## Computed band gap, net spin moment per atom and volume per atom for a set of crystals that contain sulfur

Here we look at 8 crystals that contain sulfur. Their band gap, net spin moment per atom and volume per atom, as listed below, are results of calculations with PBE, performed in the unnamed plane-wave code. Measured band gaps are usually larger than those calculated with PBE.

```
crystal           band gap (eV)  net moment per atom (μB)  volume per atom (Å³)
MnS (R-3m)                 0.72                     0.000                 16.89
NaNdS2 (R-3m)              0.39                     0.750                 24.49
FeS (I-4m2)                0.00                     0.000                 16.57
CaNi4S8 (R-3m)             0.00                     0.126                 20.20
Mn2Hg2SeS3 (R3m)           0.00                     1.248                 25.25
GaMo4S8 (F-43m)            0.00                     0.067                 18.18
La2NiS4 (I4/mmm)           0.00                     0.144                 23.21
MnS2 (Fd-3m)               0.00                     0.980                 18.49
```

The volume per atom ranges from 16.57 Å³ for FeS to 25.25 Å³ for Mn2Hg2SeS3. Broadly speaking, the volume per atom increases with the net spin moment per atom in this set, so that a larger net spin moment per atom generally means a larger volume per atom. The tendency does not hold for every pair. Compare MnS2 and La2NiS4: MnS2 has the larger net spin moment per atom (0.980 μB against 0.144 μB), while its volume per atom is smaller (18.49 Å³ against 23.21 Å³).